**Band gap, effective hole mass and mean nearest-neighbour distance, calculated for crystals that contain bromine**

Below are 11 crystals that contain bromine with their band gap, effective hole mass and mean nearest-neighbour distance. All values were calculated with r2SCAN using VASP.

| crystal | structure | band gap (eV) | hole mass (mₑ) | mean nearest-neighbour distance (Å) |
|---|---|---|---|---|
| CsLuBr2Cl2 | R3m | 4.76 | 1.907 | 2.8696 |
| CsCdBrCl2 | P4/mmm | 1.98 | 0.565 | 2.8821 |
| KLi3Br4 | Pm-3m | 5.04 | 1.034 | 2.9499 |
| K2AgSbBr6 | Fm-3m | 1.05 | 0.331 | 3.0113 |
| Cs2Pb2I3Br3 | Pmc2_1 | 2.99 | 1.218 | 3.2306 |
| Na3ScBr4F2 | I4/mmm | 3.98 | 2.649 | 2.4394 |
| CaInBr3 | Pnma | 2.84 | 1.151 | 2.9211 |
| Cs2CdPbBrCl5 | Pmmm | 1.66 | 0.281 | 2.9188 |
| CsSnBr2Cl | P4/mmm | 0.67 | 0.071 | 3.0845 |
| InAgBr4 | P2_1/c | 1.03 | 1.305 | 2.6763 |
| CsPbIBr2 | P4/mmm | 1.79 | 0.170 | 3.2618 |

Where the mean nearest-neighbour distance is larger, the effective hole mass is mostly smaller. For Cs2Pb2I3Br3 and Cs2CdPbBrCl5 the order is different: Cs2Pb2I3Br3 has the larger mean nearest-neighbour distance (3.2306 Å versus 2.9188 Å), while its effective hole mass (1.218 mₑ) is larger than that of Cs2CdPbBrCl5 (0.281 mₑ).

The mean nearest-neighbour distance is almost equal for Cs2Pb2I3Br3 and CsPbIBr2, at 3.2306 Å and 3.2618 Å, yet their effective hole mass differs clearly, 1.218 mₑ against 0.170 mₑ. CsPbIBr2 has the largest mean nearest-neighbour distance (3.2618 Å), while Na3ScBr4F2 has the smallest mean nearest-neighbour distance (2.4394 Å).